## Ionisation energy and band gap of films with (010) faces

I ran r2SCAN calculations in VASP 6.6.1 for 11 films with (010) faces, and the table gives the resulting ionisation energy and band gap. Before these runs, the structures had already been relaxed with PBE.

```
crystal,crystal structure,film,ionisation energy (eV),band gap (eV)
MgHf2O5(010),Cmcm,10.4 Å,7.5,4.1
Al2O3(010),Pnnm,14.6 Å,7.8,3.8
TiO2(010),Pnma,7.5 Å,8.1,3.6
ZrTiO4(010),P2_12_12,5.1 Å,7.0,3.3
Si2Ge(010),Imm2,"5.9 Å, H-capped",5.0,1.8
Al2GaP3(010),Imm2,11.7 Å,5.8,1.6
Zn2Hg3Te4Se(010),Cm,6.7 Å,5.4,1.3
Sb4Te5Se(010),C2/m,8.5 Å,5.1,1.0
Al2Ga2InAs5(010),Cm,6.2 Å,5.4,0.7
Pb6SeS5(010),C2/m,19.2 Å,4.5,0.5
GaIn2Sb2As(010),Imm2,13.5 Å,4.6,0.2
```

Crystals with a higher ionisation energy mostly had a larger band gap as well. One exception was Al2Ga2InAs5(010): its ionisation energy was higher than that of Si2Ge(010) (5.4 eV against 5.0 eV), yet its band gap was smaller (0.7 eV against 1.8 eV). TiO2(010) and MgHf2O5(010) broke the trend as well: TiO2(010) had the higher ionisation energy (8.1 eV against 7.5 eV), yet its band gap was smaller than that of MgHf2O5(010) (3.6 eV against 4.1 eV). The lowest ionisation energy belonged to Pb6SeS5(010) (4.5 eV) and the highest ionisation energy to TiO2(010) (8.1 eV). Taking only the 4 crystals that contain oxygen, I got a mean ionisation energy of 7.6 eV. The others gave a mean of 5.1 eV.